This table covers 8 crystals of two elements. Its columns give the volume per atom and density of states near the Fermi level, computed with PBEsol+D3(BJ)-ATM using the unnamed code.

| crystal | volume per atom (Å³) | DOS within 0.2 eV of the Fermi level (states/eV per atom) |
|---|---|---|
| TaS2 (fluorite) | 17.263 | 1.29 |
| TiTe2 (CdI2 type) | 23.726 | 0.47 |
| TaSe2 (P6_3/mmc) | 20.320 | 0.82 |
| TiCu (P4/nmm) | 13.329 | 0.58 |
| NbSe2 (P6_3/mmc) | 20.238 | 0.90 |
| TaS2 (P6_3/mmc) | 18.001 | 0.75 |
| AlCu (WC type) | 12.783 | 0.23 |
| TaS2 (rutile) | 19.234 | 0.47 |

The volume per atom and the density of states near the Fermi level do not track each other here. Knowing one tells you little about the other. In the table, TaS2 (fluorite) has the highest density of states near the Fermi level. That value is 1.29 states/eV per atom. At the other end sits AlCu, with 0.23 states/eV per atom. Now split the table. 4 crystals contain tantalum. Their mean density of states near the Fermi level is 0.83 states/eV per atom. The others average 0.55 states/eV per atom.